The table lists the shear modulus and transverse speed of sound of 11 crystals of space group P-6m2, all calculated with LDA in SIESTA 5.4.2.

| crystal | shear modulus (GPa) | transverse speed of sound (km/s) |
|---|---|---|
| Au3Pd | 37.0 | 1.433 |
| Sn2SbCl | 13.7 | 1.556 |
| Sn2SbBr | 17.4 | 1.703 |
| MgZnSe2 | 18.7 | 2.037 |
| Ag3Pd | 48.5 | 2.055 |
| Zn3Pd | 54.5 | 2.407 |
| Sc3Hf | 39.8 | 2.586 |
| TiWSi2 | 89.7 | 3.279 |
| TaCo6W | 157.2 | 3.414 |
| HfWN2 | 220.8 | 3.796 |
| ZrMoN2 | 139.8 | 4.075 |

The transverse speed of sound and the shear modulus broadly go together: crystals whose transverse speed of sound is higher mostly have a higher shear modulus. A departure from this is found for Sn2SbBr and Au3Pd. Although the transverse speed of sound of Sn2SbBr is higher (1.703 km/s versus 1.433 km/s), its shear modulus is lower (17.4 GPa versus 37.0 GPa).